### Table of density of states near the Fermi level and mean nearest-neighbour distance for crystals of three elements

The table lists the density of states near the Fermi level and mean nearest-neighbour distance of 10 crystals of three elements. I calculated all values with PBE in GPAW.

| crystal | DOS within 0.2 eV of the Fermi level (states/eV per atom) | mean nearest-neighbour distance (Å) |
|---|---|---|
| ZrWSe8 (P422) | 0.294 | 2.5873 |
| Co3PtSi4 (R3) | 0.444 | 2.3712 |
| TaNbMo2 (P2/m) | 0.691 | 2.7664 |
| Ge3Sn4Pb (P3m1) | 0.153 | 2.7144 |
| FeNi2Pt (P-3m1) | 1.172 | 2.5265 |
| MnCrTe2 (P4/mmm) | 0.511 | 2.8610 |
| Zr2TiS6 (P-3m1) | 0.348 | 2.5272 |
| V2PN (R-3m) | 0.707 | 2.1476 |
| Zn6InBi (R-3m) | 0.360 | 2.6873 |
| Hf6CoBi2 (P-62m) | 0.644 | 2.8386 |

I see no clear connection between the density of states near the Fermi level and the mean nearest-neighbour distance of these crystals. At the top of the density of states near the Fermi level range is FeNi2Pt with 1.172 states/eV per atom, and at the bottom is Ge3Sn4Pb with 0.153 states/eV per atom.